Debye temperature and entropy at 298 K for crystals of three elements, as calculated

Calculations with PET-OMAD-S in UPET 0.3.1 give the Debye temperature and entropy at 298 K for the 10 crystals of three elements in the table below. Note the difference in origin: the mean atomic mass follows from the formula, while the other values were calculated.

```
crystal,elastic Debye temperature (K),entropy at 298 K (J/(K·mol of atoms)),mean atomic mass (u)
NbCu3Te4 (P-43m),187.5,40,99.2
GaIn3As4 (P-4m2),239.0,38,89.2
NbRuSi (half-Heusler),296.1,31,74.0
SrPbF4 (P4/mmm),263.5,33,61.8
KRh2P2 (I4/mmm),325.0,29,61.4
HfGeO4 (I4_1md),523.1,19,52.5
Lu3TiH8 (Pm-3m),440.0,13,48.4
Na4Br3Cl (Pm-3m),232.5,42,45.9
TaV2B6 (R-3m),850.8,13,38.6
K7NaS4 (P-43m),240.7,39,35.4
```

In most of the table, the entropy at 298 K falls as the Debye temperature rises, so that a higher Debye temperature tends to come with a lower entropy at 298 K. HfGeO4 and Lu3TiH8 go against the tendency. Although the Debye temperature of HfGeO4 is higher (523.1 K versus 440.0 K), its entropy at 298 K is higher than that of Lu3TiH8 (19 J/(K·mol of atoms) versus 13 J/(K·mol of atoms)).